# Calculated volume per atom, formation energy and maximum zone-centre phonon frequency without LO shift of crystals that contain cadmium

For 12 crystals that contain cadmium, the volume per atom, formation energy and maximum zone-centre phonon frequency without LO shift were calculated with PET-MAD-S 1.6, using UPET. The results are given in the table below.

```
crystal	structure	volume per atom (Å³)	formation energy (eV/atom)	max. phonon at Γ, no LO shift (cm⁻¹)
Mg2Cd4HgSe7	R3m	28.24	-0.8911	317.87
Ca4Li2CdAg	R-3m	27.65	-0.1935	272.82
Hf3CdN4	Pm-3m	11.89	-1.3618	541.62
GaCdB4	Pmmm	10.51	0.4297	766.95
CdSiB4	Pmmm	10.17	0.5904	845.22
CdPb4Se5	I-4m2	37.14	-0.4874	178.45
Mg4CdS5	R3m	23.23	-1.5055	409.65
CdPbCl4	P4/mmm	25.78	-1.2609	235.45
Mg5Cd3S8	P-42m	23.63	-1.3599	394.48
CdSn5Se6	C2/m	26.74	-0.4540	144.04
CdCuGe	Ima2	16.80	0.1464	217.86
CdSnS2	R3m	29.31	-0.4901	276.67
```

Among these crystals, the maximum zone-centre phonon frequency without LO shift of CdSiB4 is the highest, at 845.22 cm⁻¹. That of CdSn5Se6 is the lowest, at 144.04 cm⁻¹. On the whole, a larger volume per atom goes together with a lower maximum zone-centre phonon frequency without LO shift in this table. The tendency does not hold for every pair. For Mg2Cd4HgSe7, the volume per atom is larger than for CdCuGe (28.24 Å³ and 16.80 Å³), but the maximum zone-centre phonon frequency without LO shift is higher (317.87 cm⁻¹ and 217.86 cm⁻¹). Similarly, CdSnS2 and CdSn5Se6 do not conform. The volume per atom of CdSnS2, 29.31 Å³, is larger than the 26.74 Å³ of CdSn5Se6. Even so, the maximum zone-centre phonon frequency without LO shift of CdSnS2 (276.67 cm⁻¹) is higher than that of CdSn5Se6 (144.04 cm⁻¹). For the 3 crystals that contain selenium, the maximum zone-centre phonon frequency without LO shift averages 213.45 cm⁻¹. The other crystals average 440.08 cm⁻¹.